Values of density of states near the Fermi level and work function for a set of films that contain nickel

This table lists the density of states near the Fermi level and work function of 10 films that contain nickel. All values were calculated with r2SCAN in the unnamed plane-wave code. The structures used here were not relaxed with the same method. They had been relaxed with PBEsol first.

| crystal | crystal structure | film | DOS within 0.2 eV of the Fermi level (states/eV per atom) | work function (eV) |
|---|---|---|---|---|
| NiPtSi(100) | I-4m2 | 9.7 Å | 0.4 | 5.10 |
| NiPtSiGe(100) | Pmn2_1 | 3.5 Å | 0.6 | 4.94 |
| CoNiSiGe(100) | P2_1 | 13.5 Å | 0.4 | 4.84 |
| NiPdGe(100) | Pmn2_1 | 7.8 Å | 0.6 | 4.81 |
| NiPtMo(100) | Imm2 | 5.4 Å | 0.7 | 4.78 |
| NiCu2(010) | – | 11 Å, Cu at the surface | 0.7 | 4.78 |
| Co3Ni3Pd2Pt(11-20) | – | 8 Å, Pt at the surface | 0.9 | 4.70 |
| Th5Ni4Pd6Si10(100) | – | 10 Å, Ni at the surface | 0.7 | 3.91 |
| MgNi2P(100) | Pnma | 6.4 Å | 0.3 | 3.50 |
| YNi(001) | Pnma | 10.8 Å | 0.6 | 3.13 |

For NiPtSi(100) the work function is 5.10 eV. No crystal in the table goes above that. For YNi(001) it is 3.13 eV, and none goes below. Look at the density of states near the Fermi level and work function columns side by side. No clear trend appears in this set.